**Crystals that contain aluminium: density, density of states near the Fermi level and volume per atom**

Below are 13 crystals that contain aluminium. The density, density of states near the Fermi level and volume per atom shown for them are PBEsol results from GPAW. Keep in mind that the mean atomic mass is not computed. It is fixed by the formula.

| crystal | structure | mean atomic mass (u) | density (g/cm³) | DOS within 0.2 eV of the Fermi level (states/eV per atom) | volume per atom (Å³) |
|---|---|---|---|---|---|
| LiAl | Fd-3m | 16.96 | 1.768 | 0.183 | 15.93 |
| YAl3 | Cu3Au type | 42.46 | 3.749 | 0.317 | 18.81 |
| Ti3AlGe | Pm-3m | 48.64 | 4.086 | 0.921 | 19.77 |
| AlGa | C2/m | 48.35 | 4.739 | 0.387 | 16.94 |
| BaAlGe | I4_1md | 78.98 | 4.808 | 0.649 | 27.27 |
| Al5Pt | P4/mmm | 55.00 | 5.837 | 0.377 | 15.65 |
| Al5Ag3 | Amm2 | 57.31 | 5.845 | 0.344 | 16.28 |
| Al4CoNi2Rh | Pmmm | 48.39 | 6.647 | 0.512 | 12.09 |
| Al3InPd2 | Fmm2 | 68.10 | 6.685 | 0.406 | 16.92 |
| AlAg | Cmmm | 67.43 | 6.764 | 0.272 | 16.55 |
| MnAlNi2 | Heusler | 49.83 | 7.072 | 0.674 | 11.70 |
| TaAl6W | P-6m2 | 65.84 | 7.099 | 0.610 | 15.40 |
| AlAu | Cmmm | 111.98 | 11.221 | 0.206 | 16.57 |

In the table, AlAu has the highest density. That value is 11.221 g/cm³. At the other end sits LiAl, with 1.768 g/cm³. Now compare the density with the mean atomic mass. Crystals whose density is higher mostly have a higher mean atomic mass too. This is a tendency, not a strict rule. Not every pair follows this. For MnAlNi2, the density is 7.072 g/cm³, above the 4.808 g/cm³ of BaAlGe. But the mean atomic mass of MnAlNi2 is 49.83 u, which is lower than the 78.98 u of BaAlGe. Here BaAlGe loses to MnAlNi2 in density. Its atoms are heavier, so that cannot be it. Its atoms take more room, at 27.27 Å³ each against 11.70 Å³. Since density is mean atomic mass over volume per atom, that settles it.